Crystals of four elements: calculated maximum atomic spin moment and band gap on the k-point mesh

Calculated values of the maximum atomic spin moment and band gap on the k-point mesh are reported for 17 crystals of four elements. VASP was used throughout, with PBE+U as the method. Zero stands for any gap under 0.1 eV.

| crystal | max. spin moment of an atom (μB) | gap on the k-point mesh (eV) |
|---|---|---|
| KV2AgO6 (C2/c) | 0.00 | 2.06 |
| LiNiCuO2 (Pnma) | 1.26 | 0.00 |
| CsNiW2O8 (P-3m1) | 1.75 | 0.00 |
| BaNiGeO4 (P2_12_12_1) | 1.77 | 3.09 |
| KVS2O7 (P1) | 1.90 | 1.82 |
| LiNi3O2F6 (P2_1/c) | 1.91 | 0.00 |
| Li4NiCuO4 (Aea2) | 1.92 | 0.32 |
| Ba2CrOsO6 (Fm-3m) | 2.79 | 0.49 |
| LiTi2CoF11 (C2/m) | 2.81 | 2.35 |
| Cs2K2Co2O5 (P2_1/c) | 2.84 | 1.48 |
| TaFeAgO4 (P4_322) | 3.74 | 1.89 |
| FePtGe2O6 (Cmmm) | 3.76 | 0.00 |
| Ba4La2Fe7O15 (Cmmm) | 4.09 | 0.00 |
| V6MnPb2O18 (R3) | 4.54 | 1.65 |
| EuLuWC2 (Pnma) | 6.67 | 0.00 |
| EuAl2Ga2O7 (C2/c) | 6.73 | 0.70 |
| Gd5Sb2BrO10 (C2/m) | 6.84 | 1.79 |

The band gap on the k-point mesh of KVS2O7 and Gd5Sb2BrO10 is almost the same (1.82 eV and 1.79 eV), but their maximum atomic spin moment differs clearly (1.90 μB and 6.84 μB). When the maximum atomic spin moment is compared with the band gap on the k-point mesh, no clear pattern emerges. Averaged over the 3 crystals that contain vanadium, the band gap on the k-point mesh is 1.84 eV. For the rest of the table, the average is 0.86 eV.

Calculations of this kind do not establish whether all of these crystals can be made, and some of them exist only on paper.